**Calculated substitution energy and maximum gap near the Fermi level for point defects in crystals that contain selenium**

This page collects calculated substitution energy and maximum gap near the Fermi level for 17 point defects in crystals that contain selenium. The calculations used r2SCAN+D3(BJ) in VASP 6.6.1.

```
crystal     crystal structure                      defect  substitution energy (eV)  max. gap near the Fermi level (eV)
HfSnSe2S2                P3m1   I-doped, cell of 24 atoms                     1.077                                0.89
BiSb3Te5Se                R3m   P-doped, cell of 40 atoms                     1.246                                0.47
InSe                 P6_3/mmc  Sr-doped, cell of 32 atoms                    −0.540                                0.31
Se                     P3_121  As-doped, cell of 27 atoms                     0.511                                0.51
ZrSe2               CdI2 type  Lu-doped, cell of 27 atoms                     0.043                                0.63
ZrHf2SeS5                P3m1   I-doped, cell of 36 atoms                     0.607                                1.01
WSeS                    P-3m1  As-doped, cell of 24 atoms                     1.536                                0.78
Ga2SeS                    R3m   P-doped, cell of 28 atoms                     1.773                                1.27
GaIn2Se3                   P1  Cd-doped, cell of 36 atoms                     0.949                                0.76
W2SeS3                   P3m1  Cl-doped, cell of 24 atoms                     0.963                                0.54
Bi2Se3                   R-3m  Sb-doped, cell of 35 atoms                     1.515                                0.39
W2Te2SeS                 P3m1  As-doped, cell of 24 atoms                     1.574                                0.33
In2SeS                    R3m  As-doped, cell of 32 atoms                     1.923                                0.61
Sn2Se3S                  P2/m  Cl-doped, cell of 24 atoms                    −0.415                                0.69
SiSe2                    Ibam   V-doped, cell of 36 atoms                    −0.299                                0.98
Bi3SbTe5Se                R3m  As-doped, cell of 40 atoms                     1.244                                0.53
Mo2TeSe2S                P3m1  Sb-doped, cell of 24 atoms                     2.033                                0.34
```

Sorting by substitution energy does not bring any clear order into the maximum gap near the Fermi level. These are neutral defects. Atoms removed or added are exchanged with the pure elements.